The maximum atomic spin moment and density of states near the Fermi level of crystals of three elements

Using GPAW 26.7.0, the maximum atomic spin moment and density of states near the Fermi level of 10 crystals of three elements were calculated with PBE. The results are set out in the table below. Note the difference in kind: the mean atomic mass comes from the formula, not from the calculations.

| crystal | structure | max. spin moment of an atom (μB) | DOS within 0.2 eV of the Fermi level (states/eV per atom) | mean atomic mass (u) |
|---|---|---|---|---|
| Mn2PbSb | P-6m2 | 3.222 | 0.54 | 109.71 |
| NbMnSb2 | P-3m1 | 3.186 | 0.63 | 97.84 |
| FeNiAu2 | P4/mmm | 2.912 | 0.74 | 127.12 |
| Fe2Co2Ni | C2/m | 2.601 | 0.93 | 57.65 |
| Mn2FeCo | Heusler | 2.381 | 0.90 | 56.16 |
| MnGaGe | P4/nmm | 1.914 | 0.59 | 65.76 |
| CoNi2Pt | C2/m | 1.788 | 1.27 | 92.85 |
| KMnP | P4/nmm | 1.711 | 0.74 | 41.67 |
| NbRuO4 | Cmmm | 0.808 | 0.57 | 43.00 |
| NbMnSi | P-62m | 0.744 | 0.69 | 58.64 |

Crystals with a higher mean atomic mass mostly have a larger maximum atomic spin moment as well. Compare CoNi2Pt with Fe2Co2Ni. The mean atomic mass of CoNi2Pt is 92.85 u, that of Fe2Co2Ni 57.65 u, and yet the maximum atomic spin moment of CoNi2Pt (1.788 μB) is smaller than that of Fe2Co2Ni (2.601 μB). The maximum atomic spin moment ranges from 0.744 μB for NbMnSi to 3.222 μB for Mn2PbSb.